## Crystals that contain manganese, calculated band gap on the k-point mesh and net spin moment per atom

Calculated with r2SCAN in VASP: band gap on the k-point mesh and net spin moment per atom for 9 crystals that contain manganese. All structures had been relaxed with PBE+U before these calculations. A gap below 0.1 eV counts as zero. The mean atomic mass column comes from the formula, not from the calculations.

| crystal | structure | gap on the k-point mesh (eV) | net moment per atom (μB) | mean atomic mass (u) |
|---|---|---|---|---|
| KMnCrO4 | Pnma | 0.00 | 0.857 | 30.0 |
| NbMn3Cu2O8 | P6_3mc | 0.00 | 0.857 | 36.6 |
| Rb2Mn6O13 | C2/m | 0.00 | 0.857 | 33.7 |
| Mn2Zn2Ga2O7 | P6_3/mmc | 0.00 | 0.768 | 37.9 |
| K2MnCrF7 | Imma | 1.90 | 0.727 | 28.9 |
| KNaMnF5 | C2/m | 0.22 | 0.500 | 26.5 |
| Ba2Mg2MnF10 | C2/m | 4.29 | 0.000 | 37.9 |
| Sr2ZrMnO6 | Fm-3m | 2.48 | 0.000 | 41.7 |
| LiMnAgO2 | C2/c | 0.89 | 0.000 | 40.3 |

On the whole, band gap on the k-point mesh runs against net spin moment per atom: the larger the net spin moment per atom, the smaller the band gap on the k-point mesh, with exceptions. K2MnCrF7 and KNaMnF5 go against this: K2MnCrF7 has the larger net spin moment per atom (0.727 μB against 0.500 μB) but the larger band gap on the k-point mesh (1.90 eV against 0.22 eV). For the 6 crystals that contain oxygen, mean band gap on the k-point mesh is 0.56 eV. For all others it is 2.14 eV.